# Table of band gap and formation energy for crystals of space group C2/m

The table below gives the band gap and formation energy of 12 crystals of space group C2/m, calculated with PBE+D3(BJ) in Quantum ESPRESSO. Do not confuse the mean atomic mass with the calculated values. It is taken from the formula.

| crystal | band gap (eV) | formation energy (eV/atom) | mean atomic mass (u) |
|---|---|---|---|
| ZnSiO3 | 3.088 | -2.201 | 28.29 |
| BiBr3 | 2.687 | -0.982 | 112.17 |
| GaIn2Se3 | 0.793 | -0.471 | 89.38 |
| BiSbS3 | 0.505 | -0.390 | 85.38 |
| B2PN | 0.354 | -0.247 | 16.65 |
| HgAsSe3 | 0.000 | 0.022 | 102.48 |
| GaCuI2Br2 | 0.000 | -0.631 | 91.15 |
| CdAsTe3 | 0.000 | 0.027 | 114.03 |
| Bi2Sb2Te5Se | 0.000 | -0.208 | 137.85 |
| ZnS3N | 0.000 | 0.071 | 35.11 |
| Sb2Te2Se | 0.000 | -0.140 | 115.54 |
| GaCuI4 | 0.000 | -0.534 | 106.81 |

As a rule, the crystals with a larger band gap have a lower formation energy, though the rule is not strict. A counterexample is B2PN, which has a larger band gap than GaCuI2Br2 (0.354 eV against 0.000 eV) and still a formation energy that is higher (-0.247 eV/atom against -0.631 eV/atom). Of all the crystals listed, ZnS3N has the highest formation energy (0.071 eV/atom) and ZnSiO3 the lowest (-2.201 eV/atom).